A table of substitution energy, change in volume per atom and distance to the site's neighbours for point defects in crystals that contain arsenic

This table collects calculated substitution energy, change in volume per atom and distance to the site's neighbours for 12 point defects in crystals that contain arsenic, obtained with PBEsol in the unnamed plane-wave code.

| crystal | crystal structure | defect | substitution energy (eV) | change in volume (%) | mean distance to neighbours (Å) |
|---|---|---|---|---|---|
| In7As6P | R3 | Zn-doped, cell of 28 atoms | 0.587 | -2.041 | 2.440 |
| In6As5P | P3m1 | C-doped, cell of 48 atoms | 3.270 | -2.501 | 2.229 |
| Sn4As3 | R-3m | Si-doped, cell of 28 atoms | 0.696 | -0.886 | 2.785 |
| GaIn3AsP3 | Cm | Cd-doped, cell of 32 atoms | 0.836 | -0.282 | 2.527 |
| Al4Ga4As3P5 | Cm | Sn-doped, cell of 32 atoms | 2.289 | 2.266 | 2.578 |
| CdGeAs2 | I-42d | Te-doped, cell of 32 atoms | 0.432 | 2.329 | 2.772 |
| KHgAs | P6_3/mmc | In-doped, cell of 24 atoms | 0.440 | 1.023 | 2.626 |
| CdAs2 | I4_122 | Ir-doped, cell of 24 atoms | 1.912 | -2.927 | 2.410 |
| Al3B2AsP4 | R3m | Si-doped, cell of 40 atoms | 0.626 | -0.277 | 2.230 |
| GaAs | wurtzite | Sc-doped, cell of 48 atoms | -0.555 | 1.073 | 2.583 |
| Ag3AsS4 | Pmn2_1 | Br-doped, cell of 32 atoms | -0.136 | 0.309 | 2.748 |
| MgSnAs2 | R3m | C-doped, cell of 28 atoms | 2.598 | -4.167 | 2.085 |

As a tendency, the substitution energy decreases as the distance to the site's neighbours increases, so crystals with a larger distance to the site's neighbours mostly show a lower substitution energy. Si-doped Sn4As3 goes against this tendency: its distance to the site's neighbours is larger than that of Sc-doped GaAs (2.785 Å against 2.583 Å), yet its substitution energy is higher (0.696 eV against -0.555 eV). The defects are neutral, and their energies are given for atoms exchanged with the pure elements.